## Computed values for tellurium interstitials: gap between filled and empty levels, defect formation energy and maximum shift of a host atom

For 14 tellurium interstitials we have calculated the gap between filled and empty levels, defect formation energy and maximum shift of a host atom with PBE+D3(BJ), using VASP, and the results are collected in the following table.

| crystal | crystal structure | defect | gap between filled and empty levels (eV) | defect formation energy (eV) | max. shift of a host atom (Å) |
|---|---|---|---|---|---|
| BiSbTe2S | R3m | Te interstitial, cell of 36 atoms | 0.2 | 2.3 | 3.05 |
| Mo2TeSe2S | P3m1 | Te interstitial, cell of 25 atoms | 0.0 | 3.6 | 2.83 |
| Mo2TeSe3 | P3m1 | Te interstitial, cell of 25 atoms | 0.0 | 3.7 | 2.82 |
| Hf4TeSe6S | Pm | Te interstitial, cell of 25 atoms | 0.0 | 2.6 | 1.95 |
| LaGaTe3 | P3m1 | Te interstitial, cell of 36 atoms | 0.4 | 0.7 | 1.91 |
| Sb2TeSeS | R3m | Te interstitial, cell of 36 atoms | 0.2 | 2.0 | 1.71 |
| BiSbTe2Se | Cm | Te interstitial, cell of 31 atoms | 0.1 | 1.5 | 1.68 |
| BiSb3Te4Se2 | R3m | Te interstitial, cell of 31 atoms | 0.2 | 2.0 | 1.59 |
| BiSb3Te3S3 | Cm | Te interstitial, cell of 31 atoms | 0.2 | 1.2 | 1.46 |
| Sb6Te8S | C2/m | Te interstitial, cell of 31 atoms | 0.0 | 2.2 | 1.43 |
| Sb2Te3 | R-3m | Te interstitial, +3% biaxial strain in the (0001) plane, cell of 36 atoms | 0.0 | 2.0 | 1.29 |
| Cd2Sb2Te5 | P-3m1 | Te interstitial, cell of 37 atoms | 0.0 | 2.4 | 1.11 |
| W2TeS3 | P3m1 | Te interstitial, cell of 25 atoms | 0.0 | 4.9 | 1.11 |
| WMoTe4 | P-6m2 | Te interstitial, cell of 25 atoms | 0.0 | 4.8 | 0.41 |

The highest defect formation energy in the table belongs to the Te interstitial in W2TeS3 (4.9 eV), the lowest to the Te interstitial in LaGaTe3 (0.7 eV). As a broad tendency, the crystals with the larger gap between filled and empty levels are those with the lower defect formation energy, but the tendency admits exceptions. One departure from the rule is found in the Te interstitial in BiSbTe2S, whose gap between filled and empty levels of 0.2 eV is larger than the 0.0 eV of the Te interstitial in Sb2Te3, while its defect formation energy of 2.3 eV is higher than the 2.0 eV of the Te interstitial in Sb2Te3.